Here we have 13 films with (100) faces that contain oxygen. Their ionisation energy and band gap were computed with revTPSS, using VASP. The crystal structures had been relaxed beforehand, using PBEsol.

| crystal | crystal structure | film | ionisation energy (eV) | band gap (eV) |
|---|---|---|---|---|
| Ba2Mn2Se2OF2(100) | I4/mmm | 4.2 Å | 4.1 | 0.81 |
| GeSnO4(100) | Cmmm | 12.9 Å | 8.0 | 0.97 |
| BaZnSO(100) | Cmcm | 3.9 Å | 4.8 | 2.90 |
| TiO2(100) | Pbcn | 9.1 Å | 7.8 | 2.55 |
| TaNbO5(100) | Pmn2_1 | 3.8 Å | 6.7 | 2.91 |
| Mg2SnO4(100) | Pbam | 7.8 Å | 6.5 | 1.95 |
| MgSiO3(100) | – | 10 Å, Si at the surface | 6.5 | 3.40 |
| HfO2(100) | – | 9 Å, Hf at the surface | 5.0 | 3.42 |
| TiSiO4(100) | Cmmm | 15.6 Å | 7.5 | 1.07 |
| SiO2(100) | P4_12_12 | 10.1 Å | 7.1 | 2.57 |
| Mg2SiSnO6(100) | – | 10 Å, Sn at the surface | 6.4 | 2.51 |
| LaCuSeO(100) | P4/nmm | 8.0 Å | 3.6 | 1.48 |
| MgTa2O6(100) | P4_2/mnm | 9.5 Å | 8.1 | 3.45 |

Sorting the table by ionisation energy does not bring the band gap into any clear order. Of all entries, MgTa2O6(100) has the largest band gap, at 3.45 eV, and Ba2Mn2Se2OF2(100) the smallest, at 0.81 eV.